### Calculated density and mean nearest-neighbour distance for crystals of four elements

The table below covers 9 crystals of four elements. Its columns give the density and mean nearest-neighbour distance. None of these values was measured. They come from PBEsol calculations in Quantum ESPRESSO. No calculation is behind the mean atomic mass. You can read it off the formula.

| crystal | density (g/cm³) | mean nearest-neighbour distance (Å) | mean atomic mass (u) |
|---|---|---|---|
| HfTaNb2N4 (P-6m2) | 11.733 | 2.192 | 75.2 |
| Pb4TeSe2S (Pmm2) | 8.174 | 2.977 | 143.3 |
| RbScTa2O6 (I-42m) | 8.008 | 2.113 | 58.8 |
| GaBiSeO6 (P312) | 6.966 | 1.894 | 50.4 |
| Hf3V3Al6C10 (P-3m1) | 6.778 | 2.062 | 44.1 |
| Sc2GaInSe6 (P-6m2) | 4.941 | 2.616 | 74.8 |
| LaYSc2O6 (P-3m1) | 4.898 | 2.102 | 41.4 |
| MgZnNF (P-6m2) | 4.285 | 2.026 | 30.7 |
| Rb2KAlF6 (Fm-3m) | 3.592 | 2.144 | 35.1 |

The density spans a range from 3.592 g/cm³ for Rb2KAlF6 to 11.733 g/cm³ for HfTaNb2N4. In most cases a higher mean atomic mass goes with a higher density. The tendency does not always hold. For Sc2GaInSe6 the mean atomic mass is 74.8 u, for GaBiSeO6 it is 50.4 u. The density of Sc2GaInSe6 is 4.941 g/cm³, which is lower than the 6.966 g/cm³ of GaBiSeO6. Look at the volume per atom: 25.150 Å³ for Sc2GaInSe6 and 12.016 Å³ for GaBiSeO6. The atoms of Sc2GaInSe6 are heavier, but they are spread over more room. Since density is mean atomic mass divided by volume per atom, Sc2GaInSe6 comes out less dense.